# Table of maximum atomic spin moments for crystals that contain oxygen

In the table, 10 crystals that contain oxygen are given with their maximum atomic spin moments, which were obtained from RPBE calculations in Quantum ESPRESSO 7.5. The crystal structures had been relaxed with PBE before these calculations. The mean atomic mass column is obtained from the formula alone, not from the calculations. Whether every one of these crystals can actually be made is not shown by such calculations, and some are known only on paper.

| crystal | max. spin moment of an atom (μB) | mean atomic mass (u) |
|---|---|---|
| TiIrMo2O8 (P2/m) | 0.0 | 46.7 |
| SrRuO3 (cubic perovskite) | 1.1 | 47.3 |
| AlFeBi2O6 (Amm2) | 3.6 | 59.7 |
| BaSrRuSnO6 (I-4) | 1.1 | 54.1 |
| SrCaIrO4 (I4mm) | 0.2 | 54.8 |
| Mn2BiSbO6 (R3) | 3.4 | 53.7 |
| Sr2RuSnO6 (I4/m) | 1.1 | 49.1 |
| TiFeBi2O6 (Amm2) | 3.2 | 61.8 |
| Mn2InBiO6 (R3) | 3.5 | 53.0 |
| MgMnRh4O8 (F-43m) | 3.8 | 44.2 |

In this table, mean atomic mass and maximum atomic spin moment do not appear to be related in any clear way. The mean atomic mass of BaSrRuSnO6, 54.1 u, is close to that of Mn2BiSbO6, 53.7 u. The maximum atomic spin moment, however, is 1.1 μB for BaSrRuSnO6 and 3.4 μB for Mn2BiSbO6. A mean maximum atomic spin moment of 3.4 μB is found for the 4 crystals that contain bismuth, compared with 1.2 μB for the rest. Of all crystals in the table, TiIrMo2O8 has the smallest maximum atomic spin moment (0.0 μB) and MgMnRh4O8 the largest (3.8 μB).